Listed here are 14 crystals of three elements together with their maximum zone-centre phonon frequency without LO shift, volume per atom and minimum optical phonon frequency. All values were obtained from PBEsol calculations carried out in VASP.

```
crystal      structure  max. phonon at Γ, no LO shift (cm⁻¹)  volume per atom (Å³)  min. optical phonon at Γ (cm⁻¹)
SrMgSe2         P4/mmm                                   208                25.715                            −48.1
Sc2TeSe2         I-4m2                                   292                28.023                             26.1
TaTl3S4          I-43m                                   422                27.385                             28.5
K5LiSe3          P-62m                                   397                34.536                             32.6
MgCd2S3           P3m1                                   355                24.033                             38.7
InNiAg            P3m1                                   190                15.649                             76.0
MgZr2O5           Cmcm                                   719                13.376                             82.1
Ga2AsP            R-3m                                   210                17.558                            100.5
CaCuP            P-62m                                   324                16.838                            100.6
NbGaNi2        Heusler                                   200                12.884                            127.6
MgAuSn    half-Heusler                                   211                22.010                            132.9
B2SbP              R3m                                   767                14.667                            145.7
NbAlO4           I-4m2                                   699                11.409                            171.0
VCoSi     half-Heusler                                   373                12.857                            308.7
```

In most cases, a crystal with a higher minimum optical phonon frequency than another has the smaller volume per atom of the two. Against this tendency, the volume per atom of MgAuSn is larger than that of MgZr2O5, 22.010 Å³ as opposed to 13.376 Å³, even though MgAuSn has the higher minimum optical phonon frequency of the two (132.9 cm⁻¹ as opposed to 82.1 cm⁻¹). Separating the 3 crystals that contain selenium from the rest gives mean volume per atom values of 29.425 Å³ and 17.151 Å³ respectively. Negative entries in the phonon frequency table represent imaginary frequencies. Such frequencies show that the structure is unstable in the form given.